# Calculated mean nearest-neighbour distance, work function, surface energy and density of states near the Fermi level of films that contain nickel

For 11 films that contain nickel, I ran PBEsol calculations in the unnamed code and collected the mean nearest-neighbour distance, work function, surface energy and density of states near the Fermi level in the table below.

| crystal | crystal structure | film | mean nearest-neighbour distance (Å) | work function (eV) | surface energy (J/m²) | DOS within 0.2 eV of the Fermi level (states/eV per atom) |
|---|---|---|---|---|---|---|
| FeNi3B4(010) | Amm2 | 5.7 Å | 1.89 | 5.00 | 2.967 | 0.500 |
| CoNiRu(010) | P2_1/m | 6.4 Å | 2.40 | 4.63 | 2.921 | 1.529 |
| Co3Ni2Ru(11-20) | P3m1 | 7.6 Å | 2.38 | 4.56 | 2.894 | 1.416 |
| FeCo2Ni4(11-20) | R-3m | 4.9 Å | 2.37 | 4.50 | 2.755 | 1.290 |
| Co2Ni2Pt(11-20) | R3m | 6.4 Å | 2.38 | 4.79 | 2.432 | 1.386 |
| NbNi4P2(001) | P4_2/mnm | 3.5 Å | 2.29 | 4.80 | 2.277 | 0.859 |
| Ni2Cu5(100) | C2/m | 12.3 Å | 2.45 | 4.70 | 2.098 | 0.616 |
| ScMnNi2P2(010) | Pmc2_1 | 13.7 Å | 2.32 | 3.15 | 1.925 | 0.691 |
| NiPt3(001) | C2/c | 4.4 Å | 2.61 | 5.60 | 1.903 | 1.720 |
| Zn2NiCu(110) | Pmmm | 6.3 Å | 2.48 | 4.86 | 1.473 | 0.453 |
| Ni3Ag2Sn2(010) | Cm | 10.0 Å | 2.49 | 4.56 | 1.229 | 0.651 |

Sorting by mean nearest-neighbour distance does not put the work function in any recognizable order. Of all entries, NiPt3(001) has the largest work function (5.60 eV), while the work function of ScMnNi2P2(010) is smallest (3.15 eV).